I run PBE+U calculations in VASP for 10 crystals of space group Im-3m, and the table shows the resulting volume per atom and net spin moment per atom. I include the mean atomic mass for comparison, but it comes straight from the formula, not from the calculations.

| crystal | volume per atom (Å³) | mean atomic mass (u) | net moment per atom (μB) |
|---|---|---|---|
| Gd4Ga12Pt | 19.34 | 97.69 | 0.000 |
| Eu4Ga12Pd | 20.87 | 91.23 | 0.000 |
| Sr4V3RuO12 | 12.02 | 39.82 | 0.050 |
| Fe3BiF12 | 17.03 | 37.78 | 0.312 |
| Mn3BiF12 | 16.97 | 37.61 | 0.750 |
| Mn3SbF12 | 16.87 | 32.16 | 0.875 |
| Cr3SbF12 | 16.27 | 31.61 | 0.187 |
| Mn3AsF12 | 16.15 | 29.23 | 0.875 |
| Mn3PF12 | 15.68 | 26.49 | 0.875 |
| Mn3NF12 | 13.96 | 25.42 | 0.750 |

I see a tendency for the mean atomic mass to be lower in crystals whose net spin moment per atom is larger. Mn3SbF12 and Mn3NF12 go against this: Mn3SbF12 has the larger net spin moment per atom (0.875 μB against 0.750 μB), yet its mean atomic mass is higher, 32.16 u against 25.42 u.